This entry collects defect formation energy, maximum shift of a host atom and density of states near the Fermi level for 17 point defects in crystals that contain aluminium. The values come from PBE calculations carried out in VASP.

| crystal | crystal structure | defect | defect formation energy (eV) | max. shift of a host atom (Å) | DOS within 0.4 eV of the Fermi level (states/eV per atom) |
|---|---|---|---|---|---|
| AlRu | CsCl type | Al vacancy, cell of 31 atoms | 3.032 | 0.07 | 0.87 |
| ZrTiAl2Sb2 | F222 | Ti-on-Sb antisite, cell of 36 atoms | 0.576 | 0.29 | 0.58 |
| AlMo3 | Pm-3n | Al-on-Mo antisite, cell of 32 atoms | 0.532 | 0.04 | 0.52 |
| Al3Co | P4/mmm | Al vacancy (13-fold site), cell of 31 atoms | 1.623 | 0.08 | 0.51 |
| HfNbAlC | P-3m1 | C vacancy (next to 6 Nb), cell of 31 atoms | 3.137 | 0.02 | 0.50 |
| MnAl4Cu | I422 | Cu vacancy, cell of 23 atoms | 0.861 | 0.10 | 0.44 |
| Al2CoRh | P4/mmm | Rh vacancy, cell of 31 atoms | 2.327 | 0.08 | 0.39 |
| Al2CuRu | P4/mmm | C interstitial, cell of 33 atoms | 2.577 | 0.35 | 0.30 |
| AlGaIn2Sb4 | P3m1 | In vacancy (site 2 of 2), cell of 31 atoms | 2.024 | 0.44 | 0.28 |
| Al3Cu2 | P-3m1 | H interstitial, cell of 31 atoms | 0.815 | 0.08 | 0.28 |
| Al2NiCu | P4/mmm | Cu-on-Al antisite, cell of 32 atoms | 0.442 | 0.11 | 0.28 |
| Al3CuPt | P3m1 | Al-on-Pt antisite, cell of 30 atoms | 3.683 | 0.21 | 0.27 |
| Al5Mo | P6_322 | H interstitial, cell of 37 atoms | 0.600 | 0.09 | 0.21 |
| SrAl2Si2 | P-3m1 | N interstitial, cell of 46 atoms | -0.074 | 0.29 | 0.18 |
| Hf2Al4C5 | R-3m | C vacancy (next to 3 Al and 3 Hf), cell of 32 atoms | 1.075 | 0.16 | 0.14 |
| ZrHfAl4C5 | R3m | Hf-on-Al antisite (site 2 of 4), cell of 33 atoms | -0.480 | 0.14 | 0.11 |
| AlB4PN4 | R3m | N vacancy (site 1 of 4), cell of 39 atoms | 4.227 | 0.12 | 0.11 |

The defect formation energy shows no obvious dependence on the density of states near the Fermi level across the table. The N vacancy in AlB4PN4 has the highest defect formation energy in the table, at 4.227 eV, while the Hf-on-Al antisite in ZrHfAl4C5 has the lowest, at -0.480 eV. The defects are neutral, and their energies are for atoms exchanged with the pure elements.